# Computed maximum gap near the Fermi level and maximum atomic spin moment of point defects in crystals that contain oxygen

This memo covers 8 point defects in crystals that contain oxygen. For each one the table gives maximum gap near the Fermi level and maximum atomic spin moment, as calculated with DD-RSH-CAM in VASP. We did not relax the structures in this step. That had already been done with r2SCAN.

| crystal | crystal structure | defect | max. gap near the Fermi level (eV) | max. spin moment of an atom (μB) |
|---|---|---|---|---|
| MgO | rock salt | As-doped, cell of 54 atoms | 3.8 | 0.398 |
| Al2O3 | R-3c | Li-doped, cell of 40 atoms | 6.8 | 0.500 |
| HfO2 | P2_1/c | Mo-doped, cell of 24 atoms | 4.7 | 1.756 |
| ZnO | wurtzite | Pt-doped, cell of 36 atoms | 2.8 | 1.401 |
| YAlO3 | Pnma | Pb-doped, cell of 40 atoms | 3.1 | 0.356 |
| In2CdO4 | spinel | 6.25% Mg | 2.1 | 0.153 |
| LaGaO3 | R-3c | 4.17% P | 2.1 | 0.334 |
| V2O5 | Pmmn | Zr-doped, cell of 28 atoms | 4.3 | 0.784 |

In most cases a larger maximum atomic spin moment goes along with a larger maximum gap near the Fermi level. Pt-doped ZnO goes against this: its maximum atomic spin moment is larger than that of As-doped MgO (1.401 μB against 0.398 μB), yet its maximum gap near the Fermi level is smaller (2.8 eV against 3.8 eV).